# Electron affinity and band gap of films that contain tin

This page collects calculated electron affinity and band gap for 9 films that contain tin. The calculations used r2SCAN in the unnamed plane-wave code. The crystal structures were relaxed beforehand with PBE.

```json
[
  {"crystal": "SnO2(100)", "crystal structure": "P4_2/nmc", "film": "7.2 Å", "electron affinity (eV)": 6.27, "band gap (eV)": 0.76},
  {"crystal": "GeSn(001)", "crystal structure": "Pmma", "film": "6.3 Å, H-capped", "electron affinity (eV)": 4.28, "band gap (eV)": 0.82},
  {"crystal": "Si2GeSn(11-20)", "crystal structure": "P3m1", "film": "4.1 Å, H-capped", "electron affinity (eV)": 2.82, "band gap (eV)": 2.77},
  {"crystal": "CdSnTe3(11-20)", "crystal structure": "R3m", "film": "8.9 Å", "electron affinity (eV)": 4.04, "band gap (eV)": 0.96},
  {"crystal": "Ge3Sn(11-20)", "crystal structure": "R3m", "film": "4.2 Å, H-capped", "electron affinity (eV)": 3.29, "band gap (eV)": 1.82},
  {"crystal": "ZnSnN2(100)", "crystal structure": "Pca2_1", "film": "8.9 Å", "electron affinity (eV)": 4.92, "band gap (eV)": 0.25},
  {"crystal": "Cs2SnI6(111)", "crystal structure": "Fm-3m", "film": "7.0 Å", "electron affinity (eV)": 5.09, "band gap (eV)": 0.97},
  {"crystal": "Ge2Sn(11-20)", "crystal structure": "P-3m1", "film": "6.4 Å, H-capped", "electron affinity (eV)": 3.69, "band gap (eV)": 1.10},
  {"crystal": "Sn4PbTe2S3(11-20)", "crystal structure": "R3m", "film": "4.3 Å", "electron affinity (eV)": 3.44, "band gap (eV)": 1.41}
]
```

A larger band gap mostly goes with a smaller electron affinity here. Cs2SnI6(111) breaks the pattern when set beside GeSn(001). Its band gap is larger (0.97 eV against 0.82 eV). Its electron affinity, however, is larger (5.09 eV against 4.28 eV). Of all entries, Si2GeSn(11-20) has the largest band gap, 2.77 eV. ZnSnN2(100) has the smallest one, 0.25 eV.